**Computed values for point defects in crystals that contain copper: distance to the site's neighbours and change in volume per atom**

The table below gives the distance to the site's neighbours and change in volume per atom of 9 point defects in crystals that contain copper, calculated with PBE in VASP 6.6.1.

```
crystal     crystal structure                                                               defect  mean distance to neighbours (Å)  change in volume (%)
Cu2Pt                   P-3m1                                           Au-doped, cell of 27 atoms                             2.72                   0.8
InCuAgPt                 Pmmm                                                             12.5% Au                             2.90                   0.8
GaCuTe2                  R-3m                                           Ag-doped, cell of 28 atoms                             2.90                   1.3
GaInCu2Se4                I-4                                           Ag-doped, cell of 32 atoms                             2.62                   1.6
RbHfCuN2                P-4m2                                           Ag-doped, cell of 30 atoms                             2.27                   1.8
Be2Cu             cubic Laves                                                               25% Pd                             2.55                   3.0
CuAgS                    Cmcm                                                             12.5% Zn                             2.32                   3.0
Cu                        fcc                                                             12.5% Ag                             2.63                   6.6
Cu2O                     Cmme  Cl-doped, +2.4% biaxial strain in the (110) plane, cell of 24 atoms                             2.23                   7.0
```

Crystals with a larger change in volume per atom tend to have a smaller distance to the site's neighbours. Cu with 12.5% Ag is an exception: its change in volume per atom is larger than that of Ag-doped RbHfCuN2 (6.6 % against 1.8 %), yet its distance to the site's neighbours is larger (2.63 Å against 2.27 Å).